Crystals of space group P-1: density and volume per atom

MACE calculations at the MACE-MPA-0 level gave the density and volume per atom of 11 crystals of space group P-1 shown in the table. Unlike the other columns, the mean atomic mass is not calculated but taken from the formula.

| crystal | density (g/cm³) | mean atomic mass (u) | volume per atom (Å³) |
|---|---|---|---|
| Rb4GeO4 | 4.0 | 53 | 22.17 |
| Zn2PHO5 | 3.9 | 27 | 11.39 |
| TiGeSn2O8 | 5.9 | 40 | 11.36 |
| ZrHfCoP | 9.2 | 90 | 16.28 |
| CuPbF6 | 5.3 | 48 | 15.16 |
| Nb2RuWO8 | 7.6 | 50 | 10.97 |
| Na2NiH4Se2O10 | 3.3 | 22 | 11.31 |
| Ca2MgP2H4O10 | 2.8 | 17 | 10.20 |
| MgGe2O5 | 4.9 | 31 | 10.55 |
| GaSiGe2 | 5.6 | 61 | 18.17 |
| Li4TeO5 | 4.1 | 24 | 9.62 |

With 22.17 Å³, Rb4GeO4 has the largest volume per atom in the table, while Li4TeO5 has the smallest, 9.62 Å³. Crystals with a larger volume per atom mostly also have a higher mean atomic mass. Zn2PHO5 has a larger volume per atom than Nb2RuWO8 (11.39 Å³ against 10.97 Å³), but its mean atomic mass is lower (27 u against 50 u). For the 8 crystals that contain oxygen, the mean volume per atom is 12.20 Å³. The rest have a mean of 16.54 Å³.